Table of elastic constant C11, Young's modulus, Poisson's ratio and elastic constant C44 for crystals that contain tantalum

This table gives 12 crystals that contain tantalum with their elastic constant C11, Young's modulus, Poisson's ratio and elastic constant C44, calculated in UPET with PET-OMat-S.

```json
[
  {"crystal": "TaSbS2", "structure": "P-6m2", "C11 (GPa)": 151.88, "Young's modulus (GPa)": 72.0, "Poisson's ratio": 0.361, "C44 (GPa)": 9.68},
  {"crystal": "ZrTaSiC", "structure": "R3m", "C11 (GPa)": 250.53, "Young's modulus (GPa)": 97.2, "Poisson's ratio": 0.403, "C44 (GPa)": 12.75},
  {"crystal": "LaHfTaO6", "structure": "P312", "C11 (GPa)": 264.74, "Young's modulus (GPa)": 146.7, "Poisson's ratio": 0.319, "C44 (GPa)": 51.52},
  {"crystal": "TiTaRhRu", "structure": "P4mm", "C11 (GPa)": 334.80, "Young's modulus (GPa)": 191.2, "Poisson's ratio": 0.352, "C44 (GPa)": 67.53},
  {"crystal": "Sr2TaFeO6", "structure": "P4/mmm", "C11 (GPa)": 322.02, "Young's modulus (GPa)": 228.9, "Poisson's ratio": 0.249, "C44 (GPa)": 80.16},
  {"crystal": "TaMoN2", "structure": "P4/mmm", "C11 (GPa)": 428.06, "Young's modulus (GPa)": 230.8, "Poisson's ratio": 0.382, "C44 (GPa)": 40.87},
  {"crystal": "Ta2Pt", "structure": "I4/mcm", "C11 (GPa)": 355.25, "Young's modulus (GPa)": 252.7, "Poisson's ratio": 0.316, "C44 (GPa)": 97.48},
  {"crystal": "TaW6Mo", "structure": "R-3m", "C11 (GPa)": 436.17, "Young's modulus (GPa)": 323.0, "Poisson's ratio": 0.306, "C44 (GPa)": 132.42},
  {"crystal": "HfTaNbC3", "structure": "I4mm", "C11 (GPa)": 505.73, "Young's modulus (GPa)": 440.1, "Poisson's ratio": 0.233, "C44 (GPa)": 149.30},
  {"crystal": "ZrTaC2", "structure": "P4/mmm", "C11 (GPa)": 498.04, "Young's modulus (GPa)": 454.1, "Poisson's ratio": 0.216, "C44 (GPa)": 167.17},
  {"crystal": "HfTa5C6", "structure": "P-3m1", "C11 (GPa)": 532.93, "Young's modulus (GPa)": 458.1, "Poisson's ratio": 0.244, "C44 (GPa)": 217.12},
  {"crystal": "Ta4VN5", "structure": "P-6m2", "C11 (GPa)": 624.98, "Young's modulus (GPa)": 524.5, "Poisson's ratio": 0.236, "C44 (GPa)": 175.08}
]
```

Crystals with a higher elastic constant C11 mostly have a higher Young's modulus, with some exceptions. One exception: the elastic constant C11 of TiTaRhRu is higher than that of Sr2TaFeO6, 334.80 GPa against 322.02 GPa, yet its Young's modulus, 191.2 GPa, is lower than 228.9 GPa.